What we had here were 10 crystals that contain indium, and for each of them we calculated the density and volume per atom with LDA, using ABINIT.

| crystal | structure | density (g/cm³) | volume per atom (Å³) |
|---|---|---|---|
| ZnAlInSe4 | I-4 | 5.17 | 23.988 |
| NbInPt | half-Heusler | 11.48 | 19.416 |
| InAu2 | I4/mmm | 15.52 | 18.142 |
| Li2MgIn | Heusler | 3.67 | 17.287 |
| GaIn3N4 | P3m1 | 6.96 | 14.026 |
| InAlN2 | R3m | 5.63 | 12.521 |
| InAlN2 | P-6m2 | 5.76 | 12.248 |
| ScInO3 | R3c | 5.86 | 11.767 |
| YAl2InO6 | R32 | 6.08 | 9.662 |
| Al3InO6 | R3 | 5.30 | 9.143 |

Put side by side, volume per atom and density showed no clear relation for these crystals. For density we took the average atomic mass and divided it by the volume per atom. If the mass is in u and the volume in Å³, the factor 1.6605 brings it to g/cm³. Among the 5 crystals that contain aluminium, the average density was 5.59 g/cm³, against 8.70 g/cm³ among all the others.